Computed electron affinity, ionisation energy and band gap for a set of films with (11-20) faces

For 7 films with (11-20) faces, the table reports electron affinity, ionisation energy and band gap as obtained from calculations with revPBE. These calculations were carried out in GPAW. The geometries used here come from an earlier relaxation with LDA.

```
crystal	crystal structure	film	electron affinity (eV)	ionisation energy (eV)	band gap (eV)
LiTaO3(11-20)	R3c	10.2 Å	3.38	6.8	3.4
ZnCdSe2(11-20)	R3m	4.1 Å	3.11	5.6	2.5
CdHgSeS(11-20)	P3m1	4.2 Å	3.41	5.5	2.1
Al2BiAs(11-20)	R3m	4.2 Å	3.44	5.0	1.6
AlGaPN(11-20)	P3m1	8.6 Å	3.45	4.8	1.4
Si3GeSnC3(11-20)	P3m1	6.7 Å	3.95	4.4	0.4
BeGeAs2(11-20)	R3m	7.6 Å	4.47	4.7	0.3
```

- In most cases, a larger band gap goes with a smaller electron affinity.
- One exception concerns LiTaO3(11-20) and ZnCdSe2(11-20). Of the two, LiTaO3(11-20) has the larger band gap, at 3.4 eV compared with 2.5 eV. Its electron affinity of 3.38 eV is nevertheless larger than the 3.11 eV found for ZnCdSe2(11-20).
- The band gap ranges from 0.3 eV for BeGeAs2(11-20) to 3.4 eV for LiTaO3(11-20).